This table gives calculated values of the band gap, volume per atom and formation energy for 6 crystals that contain arsenic. All calculations were carried out with vdW-DF-C09 in SIESTA 5.4.2.

| crystal | band gap (eV) | volume per atom (Å³) | formation energy (eV/atom) |
|---|---|---|---|
| GaIn3As2P2 (R3m) | 0.000 | 26.138 | -0.19 |
| Sr3SbAs (Pm-3m) | 0.176 | 38.139 | -0.99 |
| Zn3SbAs (Pm-3m) | 0.000 | 22.013 | 0.51 |
| Ba3SbAs (Pm-3m) | 0.244 | 44.988 | -0.90 |
| GaIn4Sb2As3 (R3m) | 0.000 | 30.393 | -0.11 |
| Ca3SbAs (Pm-3m) | 0.473 | 31.711 | -0.99 |

The band gap does not change in one direction along the series Ca3SbAs 0.473 eV, Sr3SbAs 0.176 eV, Ba3SbAs 0.244 eV, even though only one element is replaced down its group. As the formation energy becomes higher, the band gap mostly becomes smaller, with some exceptions. Compare Ba3SbAs with Sr3SbAs: Ba3SbAs has the higher formation energy (-0.90 eV/atom against -0.99 eV/atom) but the larger band gap (0.244 eV against 0.176 eV).